**Density and mean nearest-neighbour distance of crystals of space group Cm**

Here are the density and mean nearest-neighbour distance of 16 crystals of space group Cm, as obtained from PBE calculations with SIESTA 5.4.2. The mean atomic mass follows from the formula alone and was not computed.

| crystal | density (g/cm³) | mean nearest-neighbour distance (Å) | mean atomic mass (u) |
|---|---|---|---|
| YAl2Ga2N5 | 5.55 | 2.0453 | 35.24 |
| Si3Ge8SnPb2 | 5.31 | 2.5273 | 85.60 |
| ZnPb4Te3S2 | 6.79 | 2.8990 | 134.11 |
| Al5In3Bi2Sb4P2 | 4.88 | 2.6151 | 90.39 |
| In5Sb2P3 | 4.95 | 2.6542 | 91.05 |
| Y2Sc3InAs6 | 5.32 | 2.7943 | 73.09 |
| AlGaIn2As4 | 4.86 | 2.5421 | 78.25 |
| Al4SbP3 | 2.89 | 2.4234 | 40.33 |
| GaAlN2 | 4.58 | 1.9236 | 31.18 |
| Si3Ge8Sn3 | 4.65 | 2.5131 | 72.96 |
| Mg3HgSe2S2 | 3.89 | 2.5307 | 61.95 |
| TaVAl2O8 | 4.93 | 1.8172 | 34.49 |
| TaMoSi2Ge2 | 8.74 | 2.6712 | 79.72 |
| Fe3NiC4 | 6.86 | 1.7456 | 34.28 |
| ScGa2In3N6 | 5.82 | 2.0520 | 51.08 |
| AlGaO3 | 4.64 | 1.8496 | 28.94 |

Of all entries, ZnPb4Te3S2 has the largest mean nearest-neighbour distance (2.8990 Å), while the mean nearest-neighbour distance of Fe3NiC4 is smallest (1.7456 Å). There is a tendency for the mean nearest-neighbour distance to be larger where the mean atomic mass is higher. Si3Ge8SnPb2 has a higher mean atomic mass than Y2Sc3InAs6 (85.60 u vs. 73.09 u), yet the mean nearest-neighbour distance of Si3Ge8SnPb2 is smaller: 2.5273 Å vs. 2.7943 Å. The trend also fails for Al5In3Bi2Sb4P2 and TaMoSi2Ge2. For Al5In3Bi2Sb4P2 the mean atomic mass is 90.39 u, against 79.72 u for TaMoSi2Ge2, so its mean atomic mass is higher. Its mean nearest-neighbour distance, however, is smaller: 2.6151 Å compared with 2.6712 Å.